For 6 crystals of space group R-3m that contain germanium, the Drude plasma energy and lattice parameter a were calculated with PBEsol. The program used was GPAW. The table below shows the results. The column with the mean atomic mass was not calculated. It is obtained from the formula of each crystal.

| crystal | Drude plasma energy (eV) | a (Å) | mean atomic mass (u) |
|---|---|---|---|
| ZrTaGe2 | 4.209 | 3.748 | 104 |
| TiTaGe2 | 4.197 | 3.637 | 94 |
| ZrMoGe2 | 3.483 | 3.710 | 83 |
| TiNbGe2 | 3.707 | 3.622 | 72 |
| ZrTiGe2 | 2.252 | 3.781 | 71 |
| CaGe2 | 2.256 | 3.992 | 62 |

The Drude plasma energy is highest for ZrTaGe2, at 4.209 eV, and lowest for ZrTiGe2, at 2.252 eV. The Drude plasma energy and the mean atomic mass tend to rise together: a higher Drude plasma energy usually goes with a higher mean atomic mass. TiNbGe2 and ZrMoGe2 do not follow this tendency. TiNbGe2 has the higher Drude plasma energy (3.707 eV against 3.483 eV), but its mean atomic mass is lower (72 u against 83 u).